## Calculated electron affinity and band gap of films that contain gallium

The table below lists the calculated electron affinity and band gap of 15 films that contain gallium, obtained with AM05 in SIESTA 5.4.2. The crystal structures used here had previously been relaxed with PBE.

| crystal | crystal structure | film | electron affinity (eV) | band gap (eV) |
|---|---|---|---|---|
| GaAl3N4(010) | Cm | 7.9 Å | 3.2 | 2.458 |
| GaAgSe2(110) | I-42d | 4.3 Å | 3.7 | 2.289 |
| Al2GaP3(11-20) | P3m1 | 3.9 Å | 3.5 | 2.141 |
| Ga2S3(010) | Cc | 9.8 Å | 4.1 | 1.865 |
| Ga3AlAs4(010) | Cm | 4.1 Å | 3.4 | 1.798 |
| AlGaSbAs(11-20) | R3m | 4.2 Å | 3.5 | 1.617 |
| Ga3B2SbAs4(11-20) | R3m | 3.9 Å | 3.8 | 1.354 |
| GaInP2(11-20) | P3m1 | 6.1 Å | 4.2 | 1.131 |
| AlGaIn2N4(010) | Cm | 6.7 Å | 4.2 | 1.092 |
| Al2GaInN4(11-20) | P3m1 | 4.9 Å | 4.1 | 1.042 |
| AlGa2InAs4(11-20) | R3m | 10.3 Å | 4.0 | 0.910 |
| GaSe(11-20) | NiAs type | 7.7 Å | 4.1 | 0.784 |
| GaInAsP(010) | Pmc2_1 | 21.5 Å | 4.1 | 0.661 |
| Ga3SbAs2(010) | Imm2 | 18.8 Å | 4.1 | 0.427 |
| AlGa4As5(010) | Cm | 6.1 Å | 4.6 | 0.368 |

If the rows are compared pairwise, the one with the larger electron affinity usually has the smaller band gap. GaInP2(11-20) runs against this trend. Its electron affinity is larger than that of GaSe(11-20) (4.2 eV against 4.1 eV), yet its band gap is larger (1.131 eV against 0.784 eV).